The following bulk modulus, transverse speed of sound, Young's modulus and volume per atom of 13 crystals that contain scandium come from calculations I ran in the chgnet package with CHGNet 0.3.0.

```json
[
  {"crystal": "ScAg (CsCl type)", "bulk modulus (GPa)": 63.45, "transverse speed of sound (km/s)": 0.94, "Young's modulus (GPa)": 16.1, "volume per atom (Å³)": 20.420},
  {"crystal": "K2NaScF6 (Fm-3m)", "bulk modulus (GPa)": 36.89, "transverse speed of sound (km/s)": 2.45, "Young's modulus (GPa)": 42.5, "volume per atom (Å³)": 15.932},
  {"crystal": "Cs2KScV2O8 (P3m1)", "bulk modulus (GPa)": 45.94, "transverse speed of sound (km/s)": 2.24, "Young's modulus (GPa)": 50.3, "volume per atom (Å³)": 18.029},
  {"crystal": "ScIn3N4 (R3m)", "bulk modulus (GPa)": 106.17, "transverse speed of sound (km/s)": 2.04, "Young's modulus (GPa)": 67.9, "volume per atom (Å³)": 15.776},
  {"crystal": "ScMn2BiO6 (R3)", "bulk modulus (GPa)": 113.98, "transverse speed of sound (km/s)": 2.43, "Young's modulus (GPa)": 99.1, "volume per atom (Å³)": 12.293},
  {"crystal": "ScFeBi2O6 (R3)", "bulk modulus (GPa)": 84.95, "transverse speed of sound (km/s)": 2.25, "Young's modulus (GPa)": 100.2, "volume per atom (Å³)": 13.438},
  {"crystal": "LaScFeBiO6 (R3)", "bulk modulus (GPa)": 98.67, "transverse speed of sound (km/s)": 2.57, "Young's modulus (GPa)": 117.5, "volume per atom (Å³)": 13.272},
  {"crystal": "LaScAlBiO6 (R3)", "bulk modulus (GPa)": 135.89, "transverse speed of sound (km/s)": 2.86, "Young's modulus (GPa)": 149.2, "volume per atom (Å³)": 12.399},
  {"crystal": "Sr2ScVO6 (I4/m)", "bulk modulus (GPa)": 142.71, "transverse speed of sound (km/s)": 3.76, "Young's modulus (GPa)": 176.6, "volume per atom (Å³)": 12.611},
  {"crystal": "ScN (rock salt)", "bulk modulus (GPa)": 171.33, "transverse speed of sound (km/s)": 3.97, "Young's modulus (GPa)": 177.5, "volume per atom (Å³)": 11.564},
  {"crystal": "La2ScFeO6 (P4/mmm)", "bulk modulus (GPa)": 167.77, "transverse speed of sound (km/s)": 3.32, "Young's modulus (GPa)": 177.8, "volume per atom (Å³)": 12.960},
  {"crystal": "La2ScAlO6 (P4/mmm)", "bulk modulus (GPa)": 183.16, "transverse speed of sound (km/s)": 3.51, "Young's modulus (GPa)": 196.6, "volume per atom (Å³)": 12.280},
  {"crystal": "Sc2AlN3 (Immm)", "bulk modulus (GPa)": 167.16, "transverse speed of sound (km/s)": 4.34, "Young's modulus (GPa)": 204.3, "volume per atom (Å³)": 10.504}
]
```

I find the largest value of volume per atom for ScAg, 20.420 Å³, and the smallest for Sc2AlN3, 10.504 Å³. I see a general tendency for the volume per atom to decrease as the Young's modulus increases. La2ScFeO6 goes against this. Its Young's modulus is higher than that of ScMn2BiO6 (177.8 GPa against 99.1 GPa), yet its volume per atom is larger (12.960 Å³ against 12.293 Å³). Taking only the 3 crystals that contain aluminium, the mean volume per atom is 11.728 Å³, compared with 14.630 Å³ for all other entries.